## Data: electron affinity, surface energy, minimum direct gap and ionisation energy of films with (100) faces

Calculated electron affinity, surface energy, minimum direct gap and ionisation energy of 10 films with (100) faces are given below. Method: r2SCAN. Program: GPAW.

\begin{tabular}{lrrrrrr}
\hline
crystal & crystal structure & film & electron affinity (eV) & surface energy (J/m²) & minimum direct gap (eV) & ionisation energy (eV) \\
\hline
TiGeO4(100) & P-42\_1m & 4.6 Å & 4.96 & 1.0 & 3.561 & 8.520 \\
GaTlTe2(100) & I4/mcm & 8.4 Å & 4.56 & 0.2 & 1.188 & 5.659 \\
SiGeO4(100) & Cmmm & 6.1 Å & 4.48 & 1.1 & 4.110 & 8.592 \\
GaIn2Sb3(100) & Imm2 & 6.8 Å & 4.40 & 0.5 & 0.796 & 4.814 \\
Al2GaAs3(100) & Imm2 & 12.1 Å & 4.12 & 0.8 & 1.676 & 5.487 \\
AlIn2SbAs2(100) & Imm2 & 4.3 Å & 3.70 & 0.5 & 1.627 & 5.331 \\
ZrO2(100) & P4\_2/mnm & 9.7 Å & 3.41 & 1.3 & 4.464 & 7.870 \\
Ca3H2I4(100) & I4/mmm & 4.5 Å & 3.35 & 0.2 & 3.239 & 6.522 \\
CsAuO(100) & Cmcm & 11.6 Å & 1.29 & 0.2 & 1.627 & 2.913 \\
SrBrF(100) & P4/nmm & 8.3 Å & 1.21 & 0.5 & 5.040 & 6.253 \\
\hline
\end{tabular}

As a tendency, ionisation energy is higher in crystals whose minimum direct gap is larger. Compare SrBrF(100) and TiGeO4(100): minimum direct gap 5.040 eV against 3.561 eV, ionisation energy 6.253 eV against 8.520 eV. Here the larger minimum direct gap comes with an ionisation energy that is lower. Of the crystals listed, 3 contain gallium. Their mean minimum direct gap is 1.220 eV, against 3.381 eV for the others. Of the crystals listed, SrBrF(100) has the largest minimum direct gap and GaIn2Sb3(100) the smallest.